## Computed values for crystals that contain cobalt: degree of spin polarisation near the Fermi level and maximum atomic spin moment

For 11 crystals that contain cobalt I ran r2SCAN calculations in VASP 6.6.1. The table shows the resulting degree of spin polarisation near the Fermi level and maximum atomic spin moment. For the structures I used PBE relaxations done in advance, with a different method from the one used here. The average atomic mass is fixed by the formula, so it doesn't depend on the calculations.

```
crystal              degree of spin polarisation (%)  max. spin moment of an atom (μB)  mean atomic mass (u)
ScCo2 (cubic Laves)                            59.09                              1.44                  54.3
TaCo4W (F-43m)                                  2.08                              1.63                 100.1
Cd3CoAgPt3 (P4mm)                              10.70                              1.99                 136.2
Co2AgIr (P3m1)                                 42.66                              2.04                 104.5
CoNi2Pt3Si3 (P3m1)                             25.15                              2.11                  94.0
Fe5Co (P-3m1)                                  65.74                              2.75                  56.4
ZrCoF6 (Fm-3m)                                100.00                              2.78                  33.0
Fe4Co (R-3m)                                   37.98                              2.79                  56.5
Fe3Co2Ni (Cmmm)                                67.50                              3.06                  57.3
MnCo3 (P-6m2)                                  49.95                              3.13                  57.9
MnCoPd3Pt3 (P-4m2)                              9.41                              4.09                 127.3
```

Of all the entries, ZrCoF6 comes out with the highest degree of spin polarisation near the Fermi level (100.00 %), while the lowest degree of spin polarisation near the Fermi level belongs to TaCo4W (2.08 %). In general, the degree of spin polarisation near the Fermi level goes down as the mean atomic mass goes up. Where the mean atomic mass is higher, the degree of spin polarisation near the Fermi level tends to be lower.

I'd point to Cd3CoAgPt3 and TaCo4W as one exception. The mean atomic mass is 136.2 u for Cd3CoAgPt3 and 100.1 u for TaCo4W, while the degree of spin polarisation near the Fermi level is 10.70 % for Cd3CoAgPt3 and 2.08 % for TaCo4W, so the degree of spin polarisation near the Fermi level of Cd3CoAgPt3 is higher despite its higher mean atomic mass. The mean degree of spin polarisation near the Fermi level is 15.09 % among the 3 crystals that contain platinum, against 53.12 % among those that don't.

Whether all of these crystals can be made is not something these calculations show. Some of them exist only on paper.